**Calculated values: minimum optical phonon frequency, maximum zone-centre phonon frequency without LO shift, formation energy and density of crystals of space group R32**

Each of the 6 crystals of space group R32 below is given with its minimum optical phonon frequency, maximum zone-centre phonon frequency without LO shift, formation energy and density. These were calculated with SevenNet-0+D3(BJ) in SevenNet.

| crystal | min. optical phonon at Γ (cm⁻¹) | max. phonon at Γ, no LO shift (cm⁻¹) | formation energy (eV/atom) | density (g/cm³) |
|---|---|---|---|---|
| CaZrAl2O6 | -201.0 | 795 | -3.1832 | 4.73 |
| SrZrAl2O6 | -224.0 | 804 | -3.1280 | 5.32 |
| LaScAl2O6 | -202.4 | 771 | -3.3426 | 5.40 |
| BaZrAl2O6 | -230.7 | 777 | -2.9892 | 5.77 |
| LaYAl2O6 | -91.2 | 752 | -3.4366 | 5.94 |
| BaAl2SnO6 | -217.9 | 745 | -2.4473 | 6.03 |

At -2.4473 eV/atom, the formation energy of BaAl2SnO6 is the highest here. The formation energy of LaYAl2O6, -3.4366 eV/atom, is the lowest. In general, the higher the minimum optical phonon frequency, the lower the formation energy.

Not every pair fits. For CaZrAl2O6 the minimum optical phonon frequency is -201.0 cm⁻¹, for LaScAl2O6 it is -202.4 cm⁻¹, so CaZrAl2O6 has the higher minimum optical phonon frequency. Its formation energy, -3.1832 eV/atom, is still higher than that of LaScAl2O6, -3.3426 eV/atom. The formation energy grows at every step along CaZrAl2O6 -3.1832 eV/atom, SrZrAl2O6 -3.1280 eV/atom, BaZrAl2O6 -2.9892 eV/atom, where one element moves down its group.

Read negative values in the phonon table as imaginary frequencies. Any imaginary frequency marks the structure as unstable in this form.